The calculations used LDA as implemented in VASP. They were carried out for 9 crystals that contain calcium. The table gives the resulting density and volume per atom. Unlike the other columns, the mean atomic mass is fixed by the formula.

```json
[
  {"crystal": "CaF2", "structure": "fluorite", "density (g/cm³)": 3.42, "mean atomic mass (u)": 26.02, "volume per atom (Å³)": 12.6},
  {"crystal": "CaMg3", "structure": "Cu3Au type", "density (g/cm³)": 1.86, "mean atomic mass (u)": 28.25, "volume per atom (Å³)": 25.1},
  {"crystal": "NaCa3", "structure": "Cu3Au type", "density (g/cm³)": 1.61, "mean atomic mass (u)": 35.81, "volume per atom (Å³)": 36.9},
  {"crystal": "CaS", "structure": "I4/mmm", "density (g/cm³)": 2.71, "mean atomic mass (u)": 36.07, "volume per atom (Å³)": 22.1},
  {"crystal": "CaNi2", "structure": "cubic Laves", "density (g/cm³)": 6.18, "mean atomic mass (u)": 52.49, "volume per atom (Å³)": 14.1},
  {"crystal": "CaPd3O4", "structure": "Pm-3n", "density (g/cm³)": 7.71, "mean atomic mass (u)": 52.92, "volume per atom (Å³)": 11.4},
  {"crystal": "CaZn3", "structure": "Cu3Au type", "density (g/cm³)": 5.41, "mean atomic mass (u)": 59.05, "volume per atom (Å³)": 18.1},
  {"crystal": "SrCa", "structure": "WC type", "density (g/cm³)": 2.43, "mean atomic mass (u)": 63.85, "volume per atom (Å³)": 43.6},
  {"crystal": "SrCa", "structure": "R-3m", "density (g/cm³)": 2.47, "mean atomic mass (u)": 63.85, "volume per atom (Å³)": 43.0}
]
```

The volume per atom and the density tend to move in opposite directions. This holds for most entries. SrCa (WC type) and NaCa3 go against this tendency. SrCa (WC type) has the larger volume per atom, 43.6 Å³ against 36.9 Å³. Yet its density is higher, 2.43 g/cm³ against 1.61 g/cm³. SrCa (WC type) has the larger volume per atom of the two. It is nevertheless the denser one. Its atoms are heavier on average: 63.85 u against 35.81 u for NaCa3. Density is mean atomic mass over volume per atom. The heavier atoms therefore explain the difference. Sorted by density, the table starts with NaCa3 at 1.61 g/cm³. It ends with CaPd3O4 at 7.71 g/cm³.

Volumes from LDA tend to be slightly smaller than measured ones. The densities come out slightly too high as a result.